## Table of Debye temperature, longitudinal speed of sound and mean nearest-neighbour distance for crystals of space group P3m1

We calculated the Debye temperature, longitudinal speed of sound and mean nearest-neighbour distance of 18 crystals of space group P3m1 with PET-OMat-S, using UPET 0.3.1, and the results are given below.

| crystal | elastic Debye temperature (K) | longitudinal speed of sound (km/s) | mean nearest-neighbour distance (Å) |
|---|---|---|---|
| GeSn2Pb3 | 126 | 2.56 | 2.8422 |
| Li4Se3S | 258 | 3.95 | 2.5390 |
| MgCd2HgS4 | 217 | 4.01 | 2.5364 |
| MnNiPt | 291 | 4.07 | 2.5391 |
| Co5Ag6Ir | 277 | 4.24 | 2.6204 |
| Mg3TeSeS | 241 | 4.48 | 2.5693 |
| AlGa2Sb2P | 293 | 4.58 | 2.5363 |
| Fe3CoNi2 | 482 | 4.61 | 2.4259 |
| AlInAsP | 319 | 5.05 | 2.4561 |
| YInN2 | 336 | 5.30 | 2.2128 |
| Ni2Ru2SiGe | 361 | 5.60 | 2.4453 |
| Mn2Fe3Co | 543 | 5.98 | 2.4071 |
| ZrTaCN | 526 | 6.45 | 2.2738 |
| Zr3Hf2NbN6 | 559 | 6.76 | 2.2646 |
| Ti2TaSiC4 | 484 | 6.81 | 1.9862 |
| VMo7C4 | 563 | 7.02 | 2.0872 |
| TaCr2CN2 | 719 | 7.76 | 2.0765 |
| TaSi4C5 | 721 | 8.40 | 1.9225 |

Crystals with a higher Debye temperature mostly had a higher longitudinal speed of sound as well. MnNiPt and Mg3TeSeS went against this. MnNiPt had the higher Debye temperature, 291 K against 241 K, but its longitudinal speed of sound, 4.07 km/s, was lower than the 4.48 km/s of Mg3TeSeS. The Debye temperature ranged from 126 K for GeSn2Pb3 to 721 K for TaSi4C5. Averaged over the 5 crystals that contain carbon, the Debye temperature was 603 K, compared with 331 K for the others.